# Data brief: formation energy and volume per atom of crystals of space group R-3

The formation energy and volume per atom of 7 crystals of space group R-3 were computed at the SevenNet-l3i5 level with SevenNet. The table below gives the results.

```
crystal    formation energy (eV/atom)  volume per atom (Å³)
LiNbO3                          −2.46                11.685
KNbO3                           −2.44                15.879
Li8SnO6                         −1.87                 9.110
CoCu5Sn6                        −0.03                18.809
NaNbO3                          −2.43                13.471
NbCu2BiO6                       −1.31                13.067
Li2TaSbO6                       −2.18                10.877
```

The highest formation energy in the table belonged to CoCu5Sn6 (−0.03 eV/atom), the lowest to LiNbO3 (−2.46 eV/atom). No clear relation between the formation energy and the volume per atom appeared in this table. Replacing one element by the next in its group did not shift the formation energy the same way each time, as LiNbO3 −2.46 eV/atom, NaNbO3 −2.43 eV/atom, KNbO3 −2.44 eV/atom showed. The formation energy hardly differed between LiNbO3 (−2.46 eV/atom) and KNbO3 (−2.44 eV/atom), while the volume per atom did: 11.685 Å³ against 15.879 Å³. The mean formation energy was −2.16 eV/atom for the 4 crystals that contain niobium and −1.36 eV/atom for all other entries.